# Layer spacing, energy above the bulk and mean nearest-neighbour distance computed for sheets that contain tellurium

Below are layer spacing, energy above the bulk and mean nearest-neighbour distance of 12 sheets that contain tellurium. All values were calculated in the chgnet package with CHGNet 0.3.0+D3(BJ).

| crystal | form | layer spacing (Å) | energy above the bulk (J/m²) | mean nearest-neighbour distance (Å) |
|---|---|---|---|---|
| MnBi2Te2Se2 | 2 layers | 13.662 | 0.350 | 2.87 |
| MoTeSe | 4 layers | 6.557 | 0.655 | 2.61 |
| As2Te3 | 2 layers | 7.293 | 0.597 | 2.77 |
| W2TeS3 | 2 layers | 6.459 | 0.552 | 2.45 |
| MnBi2Te4 | 2 layers | 13.951 | 0.344 | 2.94 |
| BiSbTe3 | 3 layers | 10.165 | 0.382 | 3.05 |
| WTeSe | 3 layers | 6.689 | 0.639 | 2.62 |
| Ga2TeSe | 2 layers | 8.197 | 0.418 | 2.51 |
| Bi2Te3 | 2 layers | 10.333 | 0.355 | 3.10 |
| Sb4Te3Se3 | 2 layers | 9.940 | 0.387 | 2.90 |
| Sb2Te3 | 2 layers | 10.346 | 0.379 | 3.02 |
| Sb2Te2Se | 3 layers | 9.999 | 0.391 | 2.98 |

The energy above the bulk is highest for MoTeSe (0.655 J/m²) and lowest for MnBi2Te4 (0.344 J/m²). Crystals with a higher energy above the bulk mostly have a smaller layer spacing. WTeSe is an exception: its energy above the bulk is higher than that of W2TeS3 (0.639 J/m² against 0.552 J/m²), yet its layer spacing is larger (6.689 Å against 6.459 Å). For the 4 crystals that contain bismuth, the energy above the bulk averages 0.358 J/m². The remaining crystals average 0.502 J/m².